### Computed lattice parameter a and transverse speed of sound of selected crystals with the hcp structure

Using LDA as implemented in VASP 6.6.1, the lattice parameter a and transverse speed of sound of 6 crystals with the hcp structure were calculated. The results are shown below.

| crystal | a (Å) | transverse speed of sound (km/s) |
|---|---|---|
| Y | 3.544 | 2.273 |
| Pb | 3.410 | 1.085 |
| Co | 2.429 | 3.670 |
| Al | 2.806 | 2.820 |
| Ru | 2.679 | 4.143 |
| Fe | 2.409 | 4.667 |

- In general, the transverse speed of sound tends to be lower where the lattice parameter a is larger, though not in every case.
- Y goes against this trend. Its lattice parameter a is larger than that of Pb, 3.544 Å against 3.410 Å. Yet its transverse speed of sound is higher, 2.273 km/s against 1.085 km/s.
- At 4.667 km/s, the transverse speed of sound of Fe is the highest listed here. The lowest value, 1.085 km/s, is that of Pb.